## Net spin moment per atom and density of states near the Fermi level of crystals that contain manganese

Listed below are 12 crystals that contain manganese, each with its net spin moment per atom and density of states near the Fermi level, all calculated with revPBE as implemented in Quantum ESPRESSO 7.5. Prior to these calculations, all structures were relaxed with PBEsol.

| crystal | net moment per atom (μB) | DOS within 0.2 eV of the Fermi level (states/eV per atom) |
|---|---|---|
| Sr2VMnO6 (P4/mmm) | 0.282 | 0.209 |
| Cs2MnTlCl6 (Fm-3m) | 0.400 | 0.221 |
| LaMn2Ag3 (P6/mmm) | 1.199 | 0.794 |
| Sr2MnAlO6 (P4/mmm) | 0.234 | 0.552 |
| Mn2Ni5Pt (Pmmm) | 1.158 | 0.992 |
| LaMn2Ni3 (P6/mmm) | 1.280 | 0.763 |
| Mn2NF (R-3m) | 1.023 | 0.726 |
| SrMn2O3 (Cmmm) | 1.147 | 0.366 |
| Cs2MnTlH6 (Fm-3m) | 0.392 | 0.249 |
| Cs2MnTlF6 (Fm-3m) | 0.400 | 0.349 |
| Sr2MnFeO6 (P4/mmm) | 0.664 | 0.207 |
| Mn2CoNi5 (Pmmm) | 1.208 | 1.097 |

As a rule, though with some exceptions, the crystals with a larger net spin moment per atom are also those with a higher density of states near the Fermi level. One departure concerns Sr2MnFeO6 and Sr2MnAlO6. With a net spin moment per atom of 0.664 μB, Sr2MnFeO6 exceeds Sr2MnAlO6 (0.234 μB), while its density of states near the Fermi level, at 0.207 states/eV per atom, is lower than that of Sr2MnAlO6, at 0.552 states/eV per atom. Of the crystals listed, Mn2CoNi5 has the highest density of states near the Fermi level, at 1.097 states/eV per atom, and Sr2MnFeO6 the lowest density of states near the Fermi level, at 0.207 states/eV per atom.